The table below lists the lattice parameter a and density of 14 crystals of space group Fm-3m that contain bromine, calculated with PET-OMat-S in UPET 0.3.1. The mean atomic mass is not a calculated quantity but follows directly from the chemical formula.

| crystal | mean atomic mass (u) | a (Å) | density (g/cm³) |
|---|---|---|---|
| Rb2ScAgBr6 | 80.32 | 11.053 | 3.950 |
| Cs3SbBr6 | 99.99 | 12.467 | 3.427 |
| Tl3PBr6 | 112.35 | 11.305 | 5.165 |
| Tl3SbBr6 | 121.43 | 11.829 | 4.873 |
| Cs2NaYBr6 | 85.71 | 11.502 | 3.742 |
| Cs2PtBr6 | 104.48 | 11.056 | 4.621 |
| Cu6Br3N | 63.50 | 8.875 | 6.033 |
| Rb2PtBr6 | 93.94 | 10.744 | 4.528 |
| K2CuPbBr6 | 82.84 | 11.027 | 4.104 |
| Li6Br3N | 29.54 | 9.002 | 2.690 |
| CsRbCd2Br6 | 92.26 | 11.206 | 4.354 |
| Cs2CuPbBr6 | 101.60 | 11.159 | 4.857 |
| Rb2WBr6 | 92.69 | 10.820 | 4.374 |
| Cs2TlBiBr6 | 115.86 | 12.109 | 4.334 |

The lattice parameter a is largest for Cs3SbBr6 (12.467 Å) and smallest for Cu6Br3N (8.875 Å). For most of the crystals, a larger lattice parameter a goes together with a higher mean atomic mass. Not all crystals follow this pattern. The lattice parameter a is larger for Cs2NaYBr6 (11.502 Å) than for Cs2PtBr6 (11.056 Å), whereas the mean atomic mass of Cs2NaYBr6 (85.71 u) is lower than that of Cs2PtBr6 (104.48 u). The mean lattice parameter a is 11.583 Å for the 6 crystals that contain caesium and 10.582 Å for the rest of the set.